Crystals of four elements, calculated band gap, effective electron mass and volume per atom

Below are calculated values of the band gap, effective electron mass and volume per atom for 8 crystals of four elements. The method throughout was LAK, run in VASP. No calculation was needed for the mean atomic mass, which is fixed by the formula.

```
crystal     structure  band gap (eV)  electron mass (mₑ)  mean atomic mass (u)  volume per atom (Å³)
SrCaAsI          Pmm2            1.1                 0.3                 82.38                 45.35
ScTaPb2O6        Pmm2            3.1                 0.4                 73.63                 14.30
NbIn2SbO8          P2            3.2                 0.4                 47.69                 12.44
ScInBN3          P3m1            1.8                 0.4                 35.43                 10.08
LaHfNO2          Pmma            1.8                 0.6                 72.68                 14.34
Ca2BiSbO6        C2/m            3.1                 0.6                 50.69                 14.20
YAl10InN12        P-1            4.5                 0.6                 26.73                  9.31
La2ScGaO6       Fm-3m            3.6                 0.6                 48.85                 12.83
```

The volume per atom is largest for SrCaAsI (45.35 Å³) and smallest for YAl10InN12 (9.31 Å³). Where the mean atomic mass is higher, the volume per atom is mostly larger as well, though not in every case. Compare ScTaPb2O6 and LaHfNO2. Although ScTaPb2O6 has the higher mean atomic mass (73.63 u, with 72.68 u for LaHfNO2), its volume per atom is smaller, at 14.30 Å³ against 14.34 Å³.